### Density and lattice parameter a of crystals of space group P-3m1 that contain platinum

Below are 7 crystals of space group P-3m1 that contain platinum. For each, the table gives density and lattice parameter a as calculated with LAK in VASP 6.6.1.

```json
[
  {"crystal": "Rb2PtGe2", "density (g/cm³)": 3.9, "a (Å)": 6.05},
  {"crystal": "Rb2PtSi2", "density (g/cm³)": 3.4, "a (Å)": 5.98},
  {"crystal": "Rb2PtC2", "density (g/cm³)": 4.8, "a (Å)": 5.43},
  {"crystal": "Ga3Pt2", "density (g/cm³)": 11.8, "a (Å)": 4.27},
  {"crystal": "Al3Pt2", "density (g/cm³)": 9.7, "a (Å)": 4.22},
  {"crystal": "Cu2Pt3", "density (g/cm³)": 15.0, "a (Å)": 4.20},
  {"crystal": "Li2PtC2", "density (g/cm³)": 5.5, "a (Å)": 3.93}
]
```

A higher density mostly goes with a smaller lattice parameter a in this table. Compare Ga3Pt2 with Li2PtC2. Ga3Pt2 has the higher density (11.8 g/cm³ against 5.5 g/cm³), but its lattice parameter a is larger (4.27 Å against 3.93 Å).

The series Rb2PtC2 5.43 Å, Rb2PtSi2 5.98 Å, Rb2PtGe2 6.05 Å replaces one element by the next one down its group. The lattice parameter a increases every time. The lattice parameter a of Rb2PtGe2 is 6.05 Å, the largest here. The lattice parameter a of Li2PtC2 is 3.93 Å, the smallest here. Split the table by whether the crystals contain rubidium. The 3 that do have a mean lattice parameter a of 5.82 Å. The others average 4.16 Å.